## Outward shift of the neighbours and gap between filled and empty levels of point defects in crystals that contain oxygen

In the table that follows, each of 12 point defects in crystals that contain oxygen is listed with its outward shift of the neighbours and gap between filled and empty levels, as calculated in the unnamed code with r2SCAN.

```
crystal	crystal structure	defect	mean outward shift of neighbours (Å)	gap between filled and empty levels (eV)
CaCl2O4	–	O vacancy, sheet, cell of 27 atoms	-0.59	3.2
In2SiGeO7	Cm	O vacancy (site 4 of 5), cell of 32 atoms	-0.14	2.0
AlGaO3	R3c	Ga-on-Al antisite, cell of 40 atoms	0.05	4.7
Sr3GeO5	P-43m	Ge vacancy, cell of 35 atoms	0.34	1.3
MnAl2O4	spinel	Mn vacancy, cell of 27 atoms	0.07	0.0
ScInO3	P6_3/mmc	Sc-on-In antisite, cell of 30 atoms	-0.04	3.1
Al2GaInO6	R3	Al vacancy (site 2 of 2), cell of 39 atoms	0.20	0.2
Al3GaO6	Cm	Al vacancy (site 2 of 3), cell of 29 atoms	0.09	0.6
TaNbP2O10	P4mm	Ta-on-P antisite, cell of 28 atoms	0.28	3.7
Zn3CdO4	P3m1	O vacancy (site 2 of 4), cell of 31 atoms	-0.14	0.5
FeSbO4	I-4m2	Sb vacancy, cell of 35 atoms	0.22	0.3
MgZn2O3	P6_3mc	Zn vacancy (site 1 of 2), cell of 47 atoms	0.19	0.0
```

If we compare the gap between filled and empty levels with the outward shift of the neighbours, no clear pattern emerges from these crystals. Of all the crystals in the table, the Ge vacancy in Sr3GeO5 has the largest outward shift of the neighbours, 0.34 Å, and the O vacancy in CaCl2O4 the smallest, −0.59 Å.